This table covers 9 films that contain bromine. Its columns give the electron affinity and band gap. The numbers come from PBEsol calculations run in VASP 6.6.1. All structures had been relaxed in advance. That relaxation used PBE, a different method.

| crystal | crystal structure | film | electron affinity (eV) | band gap (eV) |
|---|---|---|---|---|
| KBr(001) | rock salt | 13.4 Å | 1.61 | 4.06 |
| KBrO3(11-20) | R3m | 18.1 Å | 2.36 | 4.06 |
| RbKIBr(110) | P4/mmm | 14.1 Å | 1.88 | 3.93 |
| Cs2BrCl(10-10) | R-3m | 4.4 Å | 1.75 | 3.44 |
| Li5I3Br2(110) | – | 11 Å, Br at the surface | 2.04 | 3.27 |
| CsTlBrCl(110) | P4mm | 13.7 Å | 1.96 | 3.26 |
| Cd3Br2F4(111) | – | 10 Å, Br at the surface | 5.18 | 1.95 |
| CuAgBr2(11-20) | R3m | 8.4 Å | 4.32 | 0.96 |
| TiBrCl(100) | P4/nmm | 11.5 Å | 3.98 | 0.39 |

The electron affinity and the band gap tend to move in opposite directions. Where the electron affinity is larger, the band gap is usually smaller. A few crystals may not follow this. Here is one exception. The electron affinity of KBrO3(11-20) is 2.36 eV, and that of Cs2BrCl(10-10) is 1.75 eV. So KBrO3(11-20) has the larger electron affinity. But the band gap of KBrO3(11-20) is larger: 4.06 eV, compared with 3.44 eV for Cs2BrCl(10-10). Let us start with the electron affinity. Cd3Br2F4(111) has the largest electron affinity in the table, at 5.18 eV. KBr(001) has the smallest, at 1.61 eV. Now split the table into two groups. 3 crystals contain potassium. Their mean electron affinity is 1.95 eV. The remaining crystals have a mean electron affinity of 3.21 eV.